The density and mean nearest-neighbour distance of 18 crystals that contain tantalum, calculated at the CHGNet 0.3.0 level with the chgnet package, are listed in the table. Mean atomic masses were obtained from the formulae rather than from the calculations.

| crystal | structure | density (g/cm³) | mean nearest-neighbour distance (Å) | mean atomic mass (u) |
|---|---|---|---|---|
| ScTa | Pmmn | 9.144 | 2.97 | 112.95 |
| TaW6 | C2/m | 18.535 | 2.75 | 183.43 |
| ZrTaSiN | R3m | 8.937 | 2.34 | 78.57 |
| HfTaN2 | P-6m2 | 14.506 | 2.23 | 96.86 |
| TaN | NiAs type | 15.086 | 2.21 | 97.48 |
| Ba2LaTaO6 | R-3 | 6.903 | 2.21 | 69.05 |
| TaInAg2O5 | P4mm | 7.242 | 2.11 | 65.72 |
| CaTaNb2O6 | Amm2 | 6.905 | 2.07 | 50.28 |
| Ta2Cd2O7 | Fd-3m | 7.969 | 2.07 | 63.52 |
| NaTaO3 | R3c | 6.865 | 2.06 | 50.39 |
| Y2TaN3O | Immm | 7.262 | 2.06 | 59.54 |
| HfTi2TaO8 | Pmmm | 6.939 | 2.01 | 48.60 |
| TaH2 | fluorite | 12.935 | 1.97 | 60.99 |
| Ta3NbN4O4 | Cm | 7.568 | 1.96 | 62.98 |
| TaNbO5 | C2/m | 5.872 | 1.95 | 50.55 |
| TaAlO4 | P-4m2 | 7.342 | 1.91 | 45.32 |
| TaVSb2O10 | Amm2 | 4.536 | 1.86 | 45.39 |
| TaVP2O10 | Amm2 | 3.916 | 1.65 | 32.42 |

The largest mean nearest-neighbour distance is found for ScTa (2.97 Å), the smallest for TaVP2O10 (1.65 Å). In most cases, the mean nearest-neighbour distance is larger where the mean atomic mass is higher. One counterexample is found in Ta3NbN4O4, whose mean atomic mass is higher than that of CaTaNb2O6 (62.98 u against 50.28 u) while its mean nearest-neighbour distance is smaller (1.96 Å against 2.07 Å).